Listed below are the change in volume per atom, gap between filled and empty levels and distance to the site's neighbours of 10 sulfur-doped crystals. All values were obtained from calculations with PBEsol in the unnamed code.

```
crystal     crystal structure                     defect  change in volume (%)  gap between filled and empty levels (eV)  mean distance to neighbours (Å)
AlAgTe2                 I-42d  S-doped, cell of 32 atoms                  -2.3                                     1.086                             2.43
InCuTe2                 I-42d  S-doped, cell of 32 atoms                  -2.1                                     0.025                             2.42
Zn3Al2Se6                  R3  S-doped, cell of 44 atoms                  -0.7                                     1.782                             2.36
K4Br3Cl                 Im-3m  S-doped, cell of 32 atoms                  -0.7                                     0.000                             3.33
Al4AsP3                  Amm2  S-doped, cell of 48 atoms                  -0.4                                     0.000                             2.44
CdSiAs2                 I-42d  S-doped, cell of 32 atoms                   0.0                                     0.000                             2.50
K2PtCl4                P4/mmm  S-doped, cell of 28 atoms                   0.5                                     0.213                             2.20
SiC               zinc blende  S-doped, cell of 54 atoms                   1.6                                     0.034                             2.20
Sc2GaIn2N5                R3m  S-doped, cell of 40 atoms                   2.7                                     0.000                             2.44
CaMoO4                 I4_1/a  S-doped, cell of 24 atoms                   5.9                                     2.200                             2.17
```

For most entries, a larger distance to the site's neighbours is accompanied by a smaller gap between filled and empty levels. An exception is found in S-doped AlAgTe2 and S-doped SiC: S-doped AlAgTe2 has the larger distance to the site's neighbours of the two (2.43 Å against 2.20 Å), yet its gap between filled and empty levels is larger than that of S-doped SiC (1.086 eV against 0.034 eV). The distance to the site's neighbours is nearly the same for S-doped AlAgTe2 and S-doped InCuTe2, at 2.43 Å and 2.42 Å. Their gap between filled and empty levels, however, is 1.086 eV and 0.025 eV.